We calculated the mean nearest-neighbour distance and density of 19 crystals that contain magnesium with PET-MAD-S 1.6 in UPET. The results are collected in the table.

```
crystal,structure,mean nearest-neighbour distance (Å),density (g/cm³)
Mg3H3N,Pm-3m,2.0871,2.054
K2MgCl4,I4/mmm,2.6548,2.133
RbKMg4As2S2,C222,2.5827,2.423
LiMgN,half-Heusler,2.1410,2.487
SrMgCl4,R-3m,2.6880,2.834
Mg2NF,P-3m1,2.1844,2.924
Mg3GaC,Pm-3m,2.3657,3.078
Mg3SeS2,P-3m1,2.6380,3.216
Mg10TlCd,C2,3.1285,3.457
MgZn2As2P4,P-42m,2.4575,3.840
Mg7PbTe2Se6,Amm2,2.6252,3.889
MgPbS2,P3m1,2.5519,4.340
Mg3ZnO4,P4/mmm,2.1010,4.469
Mg3HgTe3S,P3m1,2.6747,4.576
Mg3In3SiGe,Pm,2.7593,4.731
Mg3ZnIn2,Amm2,2.9753,4.801
Sr2MgWO6,P4/mcc,2.0610,6.366
MgHgF3,cubic perovskite,2.1617,7.354
MgNb6In,P-4m2,2.7251,7.716
```

In this set, Sr2MgWO6 has the smallest mean nearest-neighbour distance, 2.0610 Å, and Mg10TlCd the largest, 3.1285 Å. For these crystals, the mean nearest-neighbour distance and the density appear unrelated.